For 13 crystals that contain cadmium, PBEsol calculations in VASP 6.6.1 yield the extinction coefficient at 193 nm and volume per atom shown in the table.

\begin{tabular}{lrrr}
\hline
crystal & structure & extinction coefficient at 193 nm & volume per atom (Å³) \\
\hline
Mg5CdO6 & P-6m2 & 0.499 & 12.0 \\
GaCd2AgO4 & Aem2 & 0.757 & 14.8 \\
ZnCdC2N4 & R-3m & 1.306 & 11.8 \\
CdO & rock salt & 1.566 & 13.0 \\
CsCd4AsN2 & P4/mmm & 1.646 & 22.0 \\
CdHgS2 & P4/mmm & 1.758 & 20.1 \\
Cd3HgS4 & Pm-3m & 1.861 & 19.9 \\
ZnCdW2Se8 & P2 & 1.866 & 21.8 \\
Zn3Cd2TeS4 & R3m & 1.944 & 22.9 \\
MgCd7Si4 & P-43m & 1.953 & 21.3 \\
Mg3Cd5Si4 & P-43m & 1.963 & 21.1 \\
CdCu2SiTe4 & Aem2 & 2.232 & 27.4 \\
CdCu2SiTe4 & I-4 & 2.257 & 27.4 \\
\hline
\end{tabular}

In general, where the extinction coefficient at 193 nm is higher, the volume per atom is larger too. One exception is Mg3Cd5Si4 compared with CsCd4AsN2. Its extinction coefficient at 193 nm is higher (1.963 against 1.646), while its volume per atom is smaller (21.1 Å³ against 22.0 Å³). The extinction coefficient at 193 nm ranges from 0.499 for Mg5CdO6 up to 2.257 for CdCu2SiTe4 (I-4).